Effective hole mass, formation energy and band gap of crystals of space group C2/m that contain oxygen

The table below lists the effective hole mass, formation energy and band gap of 7 crystals of space group C2/m that contain oxygen, as calculated with PBEsol in GPAW. Calculations of this kind do not show whether all of these crystals can be made, and some of them exist only on paper.

```
crystal      hole mass (mₑ)  formation energy (eV/atom)  band gap (eV)
Na2AlCoO4               4.5                      -1.956            1.1
MgTiO3                  2.5                      -2.939            3.6
LaY5Nb2O14              2.0                      -3.437            2.9
Zr3HfO8                 2.0                      -3.485            3.7
HfSi2GeO8               1.5                      -2.556            3.1
Cr2CuAgO4               1.3                      -1.356            0.7
La8TeSe2SO8             0.8                      -3.083            2.1
```

The largest band gap is found for Zr3HfO8 and the smallest for Cr2CuAgO4. On the whole, the crystals with the higher formation energy are those with the smaller band gap. Compare MgTiO3 with LaY5Nb2O14. The formation energy is higher for MgTiO3 (-2.939 eV/atom, against -3.437 eV/atom), while the band gap of MgTiO3 is larger (3.6 eV, against 2.9 eV).